**Band gap and formation energy of crystals of space group R3 that contain oxygen**

Using VASP with r2SCAN, we computed the band gap and formation energy of 18 crystals of space group R3 that contain oxygen. The table gives the values.

| crystal | band gap (eV) | formation energy (eV/atom) |
|---|---|---|
| Fe3TeO6 | 0.00 | −1.33 |
| InCuGeSnO6 | 0.00 | −1.55 |
| GaCuSn2O6 | 0.00 | −1.58 |
| AlRuBi2O6 | 0.00 | −1.68 |
| AlCoBi2O6 | 1.49 | −1.77 |
| Cd2SiSnO6 | 2.31 | −1.92 |
| V2MnRuO6 | 0.00 | −2.13 |
| Ta3MoO6 | 0.00 | −2.19 |
| Ti3Cu2P6TeO24 | 0.69 | −2.38 |
| TaV2MoO6 | 0.00 | −2.41 |
| ScGa2InO6 | 3.46 | −2.45 |
| MgHfCdGeO6 | 3.69 | −2.57 |
| NaTi2BiO6 | 3.03 | −2.69 |
| Hf2InCuO6 | 1.38 | −2.75 |
| KLiTaNbO6 | 3.27 | −2.84 |
| Sc2TiSbO6 | 0.71 | −2.98 |
| Mg2ZrSiO6 | 5.32 | −3.17 |
| BaCaScNbO6 | 3.68 | −3.42 |

A similar formation energy did not mean a similar band gap: TaV2MoO6 had −2.41 eV/atom and 0.00 eV, ScGa2InO6 had −2.45 eV/atom and 3.46 eV. Crystals with a higher formation energy mostly had a smaller band gap, though not in every case.

Comparing AlCoBi2O6 with TaV2MoO6 gave an exception. AlCoBi2O6 had a higher formation energy, −1.77 eV/atom against −2.41 eV/atom, and still a band gap that was larger, 1.49 eV against 0.00 eV. Another case that did not fit was ScGa2InO6 compared with Sc2TiSbO6. With −2.45 eV/atom, ScGa2InO6 had the higher formation energy of the two (Sc2TiSbO6: −2.98 eV/atom). Its band gap, however, was larger, with 3.46 eV for ScGa2InO6 and 0.71 eV for Sc2TiSbO6.